# Calculated maximum atomic spin moment and maximum gap near the Fermi level for silicon vacancies

The table below lists the maximum atomic spin moment and maximum gap near the Fermi level of 6 silicon vacancies, which I calculated with mBJ in VASP. I did not relax the structures with the method used for these numbers. They were relaxed with r2SCAN first.

```
crystal    crystal structure                                      defect  max. spin moment of an atom (μB)  max. gap near the Fermi level (eV)
Si2GeSnO8               Cmm2  Si vacancy (site 2 of 2), cell of 23 atoms                              0.78                                1.45
SiO2                P4_2/mnm                Si vacancy, cell of 23 atoms                              0.61                                4.86
Si3SnO8                 Cmmm  Si vacancy (site 2 of 2), cell of 23 atoms                              0.74                                2.60
Si2N2O                Cmc2_1                Si vacancy, cell of 29 atoms                              0.75                                3.20
Si3GeO8                 Cmmm  Si vacancy (site 2 of 2), cell of 23 atoms                              0.64                                3.80
SiGeO4                C222_1                Si vacancy, cell of 23 atoms                              0.95                                1.58
```

Of all entries, the Si vacancy in SiGeO4 comes out with the largest maximum atomic spin moment (0.95 μB). The smallest maximum atomic spin moment is that of the Si vacancy in SiO2, at 0.61 μB. On the whole, the maximum atomic spin moment is smaller where the maximum gap near the Fermi level is larger. An exception is the Si vacancy in Si2N2O: its maximum gap near the Fermi level is larger than that of the Si vacancy in Si3SnO8 (3.20 eV against 2.60 eV), yet its maximum atomic spin moment is larger (0.75 μB against 0.74 μB).